The following table reports calculated minimum direct gaps for 9 crystals of space group P3m1, obtained with HSEsol in the unnamed code. The crystal structures used in these calculations had been relaxed beforehand with PBEsol. Unlike the other columns, the mean atomic mass does not result from the calculations and is obtained from the formula alone.

<table>
<tr><th>crystal</th><th>mean atomic mass (u)</th><th>minimum direct gap (eV)</th></tr>
<tr><td>LaAlO3</td><td>42.8</td><td>4.12</td></tr>
<tr><td>MgZnO2</td><td>30.4</td><td>3.41</td></tr>
<tr><td>CaZn5O6</td><td>38.6</td><td>2.41</td></tr>
<tr><td>Ga2InBN4</td><td>40.1</td><td>2.01</td></tr>
<tr><td>Cd4Hg2SeS5</td><td>90.8</td><td>1.07</td></tr>
<tr><td>Al3Sb2As</td><td>66.6</td><td>0.90</td></tr>
<tr><td>Zn5CdTe3Se3</td><td>88.3</td><td>0.89</td></tr>
<tr><td>MgHgO2</td><td>64.2</td><td>0.86</td></tr>
<tr><td>LaAgTeO</td><td>97.6</td><td>0.26</td></tr>
</table>

- The minimum direct gap ranges from 0.26 eV for LaAgTeO to 4.12 eV for LaAlO3.
- A larger minimum direct gap is, for most of the crystals, accompanied by a lower mean atomic mass.
- This trend is not without exceptions. Cd4Hg2SeS5 has a larger minimum direct gap than MgHgO2 (1.07 eV against 0.86 eV), yet its mean atomic mass is higher (90.8 u against 64.2 u).
- LaAlO3 and CaZn5O6 provide another counterexample, since LaAlO3 combines the larger minimum direct gap of the two (4.12 eV vs. 2.41 eV) with a mean atomic mass that is higher than that of CaZn5O6 (42.8 u vs. 38.6 u).